For 14 crystals of space group Imm2, the density and volume per atom were calculated with WC, using GPAW 26.7.0, and are listed in the table. Unlike the other columns, the mean atomic mass is taken from the formula, not calculated.

| crystal | density (g/cm³) | volume per atom (Å³) | mean atomic mass (u) |
|---|---|---|---|
| SiC | 2.9 | 11.3 | 20 |
| MgZnAl2Ga2O8 | 4.8 | 10.1 | 29 |
| Al4GaP5 | 2.7 | 20.5 | 33 |
| B3SbP2 | 4.5 | 13.4 | 36 |
| Al3As2P | 3.3 | 22.1 | 44 |
| Ga3AsN2 | 5.8 | 14.8 | 52 |
| GaIn2AsP2 | 4.9 | 24.5 | 73 |
| SiSn | 4.3 | 28.3 | 73 |
| Ga3Sb2P | 5.2 | 25.6 | 81 |
| TaNbP2 | 8.9 | 15.6 | 84 |
| ZnCdHgSe3 | 6.5 | 26.4 | 103 |
| GaIn2Sb2As | 5.6 | 30.4 | 103 |
| GaIn2BiSb2 | 6.2 | 33.5 | 125 |
| ZnCdHgTe3 | 6.6 | 32.0 | 127 |

As a rule, the mean atomic mass is higher where the volume per atom is larger, though the trend is not strict. For GaIn2AsP2 and TaNbP2, the relation is reversed. The volume per atom of GaIn2AsP2 is larger (24.5 Å³ against 15.6 Å³), but its mean atomic mass is lower (73 u against 84 u). The mean volume per atom is 29.5 Å³ among the 3 crystals that contain indium and 20.0 Å³ among those that do not.